## Crystals that contain phosphorus: mean nearest-neighbour distance, effective hole mass and formation energy

This entry records calculated mean nearest-neighbour distance, effective hole mass and formation energy for 15 crystals that contain phosphorus. All values were obtained with PBE+D3 as implemented in SIESTA.

```json
[
  {"crystal": "AlP3O9 (Cc)", "mean nearest-neighbour distance (Å)": 1.562, "hole mass (mₑ)": 4.34, "formation energy (eV/atom)": -2.300},
  {"crystal": "Ag3PO3 (R3c)", "mean nearest-neighbour distance (Å)": 1.941, "hole mass (mₑ)": 0.63, "formation energy (eV/atom)": -0.825},
  {"crystal": "Al3As2P (Imm2)", "mean nearest-neighbour distance (Å)": 2.414, "hole mass (mₑ)": 0.27, "formation energy (eV/atom)": -0.555},
  {"crystal": "Al2GaAsP2 (I-4m2)", "mean nearest-neighbour distance (Å)": 2.400, "hole mass (mₑ)": 0.26, "formation energy (eV/atom)": -0.526},
  {"crystal": "AlGa4P5 (I-4)", "mean nearest-neighbour distance (Å)": 2.378, "hole mass (mₑ)": 0.24, "formation energy (eV/atom)": -0.483},
  {"crystal": "B2PN (Amm2)", "mean nearest-neighbour distance (Å)": 1.574, "hole mass (mₑ)": 0.26, "formation energy (eV/atom)": -0.462},
  {"crystal": "Al2InAsP2 (I-4m2)", "mean nearest-neighbour distance (Å)": 2.438, "hole mass (mₑ)": 0.25, "formation energy (eV/atom)": -0.457},
  {"crystal": "Al4SbAsP2 (Cm)", "mean nearest-neighbour distance (Å)": 2.434, "hole mass (mₑ)": 0.25, "formation energy (eV/atom)": -0.437},
  {"crystal": "AlGa4As4P (I-4m2)", "mean nearest-neighbour distance (Å)": 2.455, "hole mass (mₑ)": 0.13, "formation energy (eV/atom)": -0.406},
  {"crystal": "Al3SbAsP (Imm2)", "mean nearest-neighbour distance (Å)": 2.486, "hole mass (mₑ)": 0.24, "formation energy (eV/atom)": -0.391},
  {"crystal": "Ga3In2P5 (C2)", "mean nearest-neighbour distance (Å)": 2.426, "hole mass (mₑ)": 0.17, "formation energy (eV/atom)": -0.354},
  {"crystal": "In5AsP4 (I-4)", "mean nearest-neighbour distance (Å)": 2.583, "hole mass (mₑ)": 0.09, "formation energy (eV/atom)": -0.242},
  {"crystal": "BeGeAsP (I2_12_12_1)", "mean nearest-neighbour distance (Å)": 2.241, "hole mass (mₑ)": 0.20, "formation energy (eV/atom)": -0.209},
  {"crystal": "ZnBeGe2As2P2 (C2)", "mean nearest-neighbour distance (Å)": 2.272, "hole mass (mₑ)": 0.18, "formation energy (eV/atom)": -0.172},
  {"crystal": "Zn3CdP8 (C222)", "mean nearest-neighbour distance (Å)": 2.311, "hole mass (mₑ)": 0.25, "formation energy (eV/atom)": -0.155}
]
```

The highest formation energy in the table belongs to Zn3CdP8, at −0.155 eV/atom. The lowest belongs to AlP3O9, at −2.300 eV/atom. Crystals with a larger effective hole mass tend to have a lower formation energy. Zn3CdP8 and AlGa4As4P run against this tendency. Zn3CdP8 has the larger effective hole mass of the two (0.25 mₑ against 0.13 mₑ), yet its formation energy is higher (−0.155 eV/atom against −0.406 eV/atom).